This table reports the mean nearest-neighbour distance, elastic constant C33 and Young's modulus of 12 crystals that contain calcium, calculated with PET-OMAD-S using UPET.

```
crystal	structure	mean nearest-neighbour distance (Å)	C33 (GPa)	Young's modulus (GPa)
CaWO4	I4_1/amd	1.8776	144.5	73
CaTiPN	R3m	2.3007	229.9	157
Sr2CaO3	P-3m1	2.4884	171.6	149
Ca2AsH	P4/mmm	2.5239	99.6	79
CaAl2GaAs	P3m1	2.6082	74.6	63
CaZn5	P6/mmm	2.6563	148.8	101
CaAl2Ga2	P-3m1	2.6759	57.8	45
CaGe2	CdI2 type	2.6870	61.8	69
Ca2CdCuS4	P4/mmm	2.7081	147.6	87
Ca2SbCl	P3m1	2.8605	49.9	23
NaCaP	P-62m	2.8831	96.0	73
CaSnBi2	P4/mmm	3.4050	55.0	38
```

At the upper end of the range of mean nearest-neighbour distance lies CaSnBi2 with 3.4050 Å, and at the lower end CaWO4 with 1.8776 Å. Crystals with a larger mean nearest-neighbour distance tend to have a lower elastic constant C33. This does not hold for Ca2CdCuS4 compared with CaAl2GaAs. With a larger mean nearest-neighbour distance, 2.7081 Å versus 2.6082 Å, Ca2CdCuS4 nonetheless has a higher elastic constant C33, 147.6 GPa versus 74.6 GPa. Close agreement in mean nearest-neighbour distance between CaZn5 (2.6563 Å) and CaAl2Ga2 (2.6759 Å) is not matched by their elastic constant C33, which is 148.8 GPa and 57.8 GPa.